# Table: layer spacing, band gap, ionisation energy and mean nearest-neighbour distance for sheets that contain selenium

In this table you will find 13 sheets that contain selenium. I computed their layer spacing, band gap, ionisation energy and mean nearest-neighbour distance with rev-vdW-DF2, running VASP.

\begin{tabular}{lrrrrr}
\hline
crystal & form & layer spacing (Å) & band gap (eV) & ionisation energy (eV) & mean nearest-neighbour distance (Å) \\
\hline
Sb6Te7Se2 & 2 layers & 10.0990 & 0.36 & 5.1 & 2.941 \\
BiSb3Te2Se4 & 3 layers & 9.7677 & 0.41 & 5.4 & 2.877 \\
GaSe & parallel, Se over Se & 8.6547 & 1.50 & 5.8 & 2.467 \\
PtSnP2Se6 & 2 layers & 6.8195 & 0.80 & 5.6 & 2.303 \\
WSe2 & turned 180°, Se over a hollow & 6.6618 & 1.42 & 5.3 & 2.545 \\
HfSe2 & 4 layers & 6.1681 & 0.40 & 5.7 & 2.674 \\
ZrHf2Se6 & 2 layers & 6.1656 & 0.38 & 5.7 & 2.675 \\
ZrSe2 & 4 layers & 6.1523 & 0.26 & 5.7 & 2.697 \\
PdSeO3 & 2 layers & 6.1489 & 1.01 & 5.3 & 1.805 \\
SnSe2 & 2 layers & 6.0634 & 0.57 & 6.1 & 2.741 \\
PbSe & 4 layers & 5.9910 & 0.89 & 4.6 & 2.838 \\
Pt3Se4S2 & 2 layers & 5.2123 & 0.47 & 5.4 & 2.455 \\
Pt2Se3S & 2 layers & 5.1397 & 0.34 & 5.3 & 2.470 \\
\hline
\end{tabular}

If there is a connection between mean nearest-neighbour distance and ionisation energy in these crystals, the table does not show it clearly. I find the highest ionisation energy for SnSe2, at 6.1 eV, and the lowest for PbSe, at 4.6 eV.